## Effective electron mass and minimum direct gap of crystals that contain indium

The table below lists the effective electron mass and minimum direct gap of 8 crystals that contain indium, and every value in it was calculated with optB88-vdW in SIESTA 5.4.2. The structures used here were not relaxed with the same method but had been relaxed beforehand with PBE.

| crystal | electron mass (mₑ) | minimum direct gap (eV) |
|---|---|---|
| Sc3InO6 (R3) | 0.6 | 3.8 |
| Sc4InN5 (C2/m) | 0.4 | 1.4 |
| AlInP2 (P3m1) | 0.4 | 1.3 |
| Y2ScInN4 (Cm) | 0.4 | 1.4 |
| Ga2InBN4 (Pm) | 0.2 | 1.3 |
| AlGaInP3 (Imm2) | 0.1 | 1.4 |
| In2Se3 (Cc) | 0.1 | 0.5 |
| AlIn4N5 (R-3m) | 0.1 | 0.4 |

The minimum direct gap and the effective electron mass generally go up together here: where the minimum direct gap is larger, the effective electron mass is usually larger too. Not every pair follows the trend, however. AlGaInP3 has a larger minimum direct gap than AlInP2, with 1.4 eV compared with 1.3 eV, but its effective electron mass of 0.1 mₑ is smaller than the 0.4 mₑ of AlInP2. Keep in mind that this kind of calculation does not show whether all of these crystals can be made. Some of them are known only from theory.